The table lists substitution energy and change in volume per atom for 14 gallium-doped crystals that contain silicon, all computed with PET-MAD-S 1.6 in UPET.

| crystal | crystal structure | defect | substitution energy (eV) | change in volume (%) |
|---|---|---|---|---|
| Si3PbC4 | P3m1 | Ga-doped, cell of 32 atoms | -3.3 | -3.238 |
| Sr3LaSi8 | R32 | Ga-doped, cell of 24 atoms | -0.3 | 0.579 |
| YSi2 | P6/mmm | Ga-doped, cell of 24 atoms | -0.3 | 0.203 |
| WSiGe | I4mm | Ga-doped, cell of 27 atoms | -0.3 | -0.083 |
| Si4Ge5Sn | I-4m2 | Ga-doped, cell of 30 atoms | -0.3 | 0.397 |
| Si7Ge5 | Cm | Ga-doped, cell of 24 atoms | 0.1 | 0.216 |
| Si3Ge | Cm | Ga-doped, cell of 24 atoms | 0.2 | 0.717 |
| Si5Ge | C2/m | Ga-doped, cell of 36 atoms | 0.2 | 0.206 |
| ZrTiSi2 | Pmn2_1 | Ga-doped, cell of 32 atoms | 0.5 | 0.575 |
| Ti5Si3 | P6_3/mcm | Ga-doped, cell of 32 atoms | 0.9 | 0.529 |
| Cr3Si | Pm-3n | Ga-doped, cell of 32 atoms | 1.2 | 0.593 |
| HfSiC2 | Cmc2_1 | Ga-doped, +1.5% biaxial strain in the (10-10) plane, cell of 32 atoms | 1.2 | 0.517 |
| SiC | P6_3mc | Ga-doped, cell of 48 atoms | 1.9 | 0.880 |
| WSi2 | I4/mmm | Ga-doped, cell of 27 atoms | 4.4 | 1.793 |

Where the change in volume per atom is larger, the substitution energy is mostly higher as well. Compare Ga-doped Sr3LaSi8 and Ga-doped Si5Ge: the change in volume per atom of Ga-doped Sr3LaSi8 is larger (0.579 % against 0.206 %), while its substitution energy is lower (-0.3 eV against 0.2 eV). Ga-doped HfSiC2 and Ga-doped Si3Ge go against the trend too. The change in volume per atom is larger for Ga-doped Si3Ge (0.717 % against 0.517 %), but the substitution energy of Ga-doped Si3Ge is lower (0.2 eV against 1.2 eV).